# Crystals that contain oxygen compared by band gaps

For this exercise we calculated the band gaps of 9 crystals that contain oxygen with PBE, using FLEUR, and collected the results in the table. The mean atomic mass is included for comparison. It is taken from the formula and does not depend on the calculations.

| crystal | mean atomic mass (u) | band gap (eV) |
|---|---|---|
| YbO (rock salt) | 94.52 | 0.0 |
| CdHgO2 (P4/mmm) | 86.25 | 0.0 |
| LaNbPb2O6 (C2/m) | 74.22 | 2.0 |
| Li2Mg2Pb2O5 (P-3m1) | 50.63 | 0.3 |
| CoRh2O4 (spinel) | 46.96 | 0.5 |
| ZrAl2PbO6 (R32) | 44.84 | 2.2 |
| NbNO (I4_1md) | 40.97 | 1.1 |
| MgZn3O4 (Cm) | 35.56 | 1.3 |
| TiO2 (P4_2/nmc) | 26.62 | 2.5 |

Crystals with a larger band gap mostly have a lower mean atomic mass, although this is a tendency rather than a strict rule. Compare LaNbPb2O6 with CoRh2O4. Although LaNbPb2O6 has the larger band gap of the two (2.0 eV against 0.5 eV), its mean atomic mass of 74.22 u is higher than the 46.96 u of CoRh2O4.